**Calculated values: band gap, density and mean nearest-neighbour distance of crystals of space group P1**

Below are 12 crystals of space group P1 with their band gap, density and mean nearest-neighbour distance. The values come from calculations with r2SCAN, run in the unnamed plane-wave code.

\begin{tabular}{lrrr}
\hline
crystal & band gap (eV) & density (g/cm³) & mean nearest-neighbour distance (Å) \\
\hline
YAl6GaO12 & 4.739 & 4.1 & 1.807 \\
YScSiGeO7 & 5.304 & 4.1 & 1.763 \\
AlGaCu2SeS3 & 1.509 & 4.3 & 2.294 \\
ZnGa2CdCu2S6 & 0.809 & 4.5 & 2.300 \\
AlInCu2SeS3 & 1.029 & 4.5 & 2.322 \\
YInSiGeO7 & 4.013 & 4.9 & 1.768 \\
ZnCdSn2As2P2 & 0.532 & 5.1 & 2.470 \\
AlTlCu2SeS3 & 0.278 & 5.3 & 2.335 \\
CdAg2SnTe3S & 0.453 & 5.7 & 2.618 \\
CdCu2SnTe4 & 0.000 & 5.9 & 2.626 \\
TiTaNbCN2 & 0.000 & 8.8 & 2.087 \\
Al8AgAu4Pt3 & 0.000 & 10.6 & 2.530 \\
\hline
\end{tabular}

Crystals with a larger band gap mostly have a lower density. This does not hold for YInSiGeO7 and ZnGa2CdCu2S6. YInSiGeO7 has the larger band gap of the two, 4.013 eV against 0.809 eV. Its density of 4.9 g/cm³ is higher than the 4.5 g/cm³ of ZnGa2CdCu2S6. The table can be split by whether the crystals contain yttrium. The 3 that do have a mean band gap of 4.685 eV. The others have a mean of 0.512 eV. Going down the group in AlGaCu2SeS3 1.509 eV, AlInCu2SeS3 1.029 eV, AlTlCu2SeS3 0.278 eV, the band gap falls at each step.